Defect formation energy and density of states near the Fermi level of point defects in crystals that contain molybdenum from calculation

Below are 9 point defects in crystals that contain molybdenum. Their defect formation energy and density of states near the Fermi level come from rVV10 calculations carried out in VASP 6.6.1.

```
crystal    crystal structure                                             defect  defect formation energy (eV)  DOS within 0.4 eV of the Fermi level (states/eV per atom)
NbMoS4                 P-6m2                       Mo vacancy, cell of 23 atoms                           5.5                                                        0.6
TiMoSe2S2               P3m1  Se-on-S antisite (next to 3 Mo), cell of 24 atoms                           0.5                                                        0.3
NbMoTe4                P-6m2        Te vacancy (next to 3 Nb), cell of 23 atoms                           1.8                                                        0.3
ReMo3TeS7               P3m1                   F interstitial, cell of 37 atoms                          -2.3                                                        0.2
WMoTe4                    Pm   W-on-Te antisite (site 6 of 8), cell of 24 atoms                           3.7                                                        0.4
TiWMo2Te8               Imm2                       Mo vacancy, cell of 23 atoms                           2.5                                                        0.7
PtMo3Se8                Pmm2         Se vacancy (site 1 of 4), cell of 23 atoms                           1.2                                                        0.3
Mo4Te5Se3                 Pm  Mo-on-Se antisite (site 1 of 3), cell of 24 atoms                           3.6                                                        0.4
NbVMo2S8               P-6m2                   V interstitial, cell of 37 atoms                          -0.9                                                        0.4
```

Among these crystals, the F interstitial in ReMo3TeS7 has the lowest defect formation energy, -2.3 eV, while that of the Mo vacancy in NbMoS4 is highest, 5.5 eV. Crystals with a higher defect formation energy mostly have a higher density of states near the Fermi level as well. The tendency does not hold for the Te vacancy in NbMoTe4 and the V interstitial in NbVMo2S8. Although the Te vacancy in NbMoTe4 has the higher defect formation energy, 1.8 eV compared with -0.9 eV, its density of states near the Fermi level of 0.3 states/eV per atom is lower than the 0.4 states/eV per atom of the V interstitial in NbVMo2S8.

Each defect energy is for a neutral defect, with the pure elements as the source and sink of atoms.